### Table of volume per atom and formation energy for crystals of space group R-3m

Below are 10 crystals of space group R-3m with their volume per atom and formation energy. The values come from MACE-MPA-0 calculations in MACE. The mean atomic mass needs no calculation beyond the formula itself.

| crystal | volume per atom (Å³) | formation energy (eV/atom) | mean atomic mass (u) |
|---|---|---|---|
| Sn8Sb4BrCl3 | 31.0 | -0.3100 | 101.4 |
| GeSnO4 | 25.5 | -1.5123 | 42.6 |
| SiGeO4 | 19.2 | -2.2972 | 27.5 |
| AuPt | 16.7 | 0.0350 | 196.0 |
| AgIr | 15.8 | 0.3565 | 150.0 |
| AlW3 | 15.7 | 0.0731 | 144.6 |
| CoRh | 13.0 | 0.0766 | 80.9 |
| Y3Ga2N5 | 12.8 | -0.9339 | 47.6 |
| Zr3TiN4 | 11.6 | -1.7173 | 47.2 |
| MgO2 | 10.5 | -1.7995 | 18.8 |

Crystals with a higher mean atomic mass mostly have a higher formation energy as well. The tendency does not hold for AuPt and CoRh. Although AuPt has the higher mean atomic mass of the two (196.0 u, 80.9 u), its formation energy of 0.0350 eV/atom is lower than the 0.0766 eV/atom of CoRh.